Below are calculated values of the mean nearest-neighbour distance, density of states near the Fermi level and formation energy for 12 crystals of space group R-3m, obtained with PBE in VASP.

| crystal | mean nearest-neighbour distance (Å) | DOS within 0.2 eV of the Fermi level (states/eV per atom) | formation energy (eV/atom) |
|---|---|---|---|
| Hf3TiN4 | 2.23 | 0.3 | −1.74 |
| ZrMoC2 | 2.24 | 0.3 | −0.47 |
| Al2Au3Pd3 | 2.65 | 0.4 | −0.44 |
| TiNb2C | 2.39 | 1.0 | −0.34 |
| Al2Ga2CoAu | 2.44 | 0.5 | −0.31 |
| Mg2ZnCu3 | 2.64 | 0.4 | −0.18 |
| Ag2PtO2 | 2.38 | 0.3 | −0.13 |
| Cd2Ag4AuPd | 2.85 | 0.3 | −0.09 |
| MgTl2As2 | 2.85 | 0.3 | −0.08 |
| Al4Sn | 2.86 | 0.4 | 0.13 |
| TiNb | 2.94 | 1.6 | 0.17 |
| Mn2CdFe4Pb | 2.63 | 1.2 | 0.45 |

The largest mean nearest-neighbour distance in the table belongs to TiNb, at 2.94 Å, while Hf3TiN4 has the smallest, at 2.23 Å. As a rule, though not in every case, the crystals with a higher formation energy are also those with a larger mean nearest-neighbour distance. Ag2PtO2 and Al2Au3Pd3 go against this tendency: with a formation energy of −0.13 eV/atom, Ag2PtO2 exceeds Al2Au3Pd3 (−0.44 eV/atom) in this respect, yet its mean nearest-neighbour distance, 2.38 Å, is smaller than that of Al2Au3Pd3, 2.65 Å.